### Computed degree of spin polarisation near the Fermi level, Fermi velocity and net spin moment per atom of crystals that contain cobalt

Below are degree of spin polarisation near the Fermi level, Fermi velocity and net spin moment per atom of 17 crystals that contain cobalt, calculated with RPBE using SIESTA 5.4.2. Geometries come from a prior relaxation with PBE.

```
crystal	structure	degree of spin polarisation (%)	mean Fermi velocity (×10⁵ m/s)	net moment per atom (μB)
CoCu	P-3m1	40.1	5.0	0.8
CoAg3	P-6m2	59.1	4.6	0.5
In2Co	I4/mmm	19.2	4.3	0.3
HfCo	CsCl type	24.2	4.1	0.5
FeCo	Cmmm	63.3	4.0	2.2
TiCo	CsCl type	50.8	3.6	0.4
Co2Cu	I4/mmm	68.0	3.5	1.1
Fe2CoPt	R3m	56.9	3.4	1.9
CoAg	WC type	71.3	3.4	0.9
TaCoMo	P3m1	2.6	3.4	0.7
FeCo2Ni	Pmm2	65.0	3.2	1.7
Fe2CoNi	Pmmm	69.5	3.0	1.9
TaCo2Ni	Pmm2	41.4	2.8	0.6
TaCrCo	P3m1	18.1	2.7	1.1
FeCoNi	Imm2	71.7	2.6	1.7
TiTaCo	P3m1	23.6	2.0	0.2
MnCo2Ni	Pmm2	3.0	2.0	1.6
```

The mean Fermi velocity is 2.7 ×10⁵ m/s among the 5 crystals that contain nickel and 3.7 ×10⁵ m/s among the others. Across these crystals, knowing the net spin moment per atom says little about the Fermi velocity.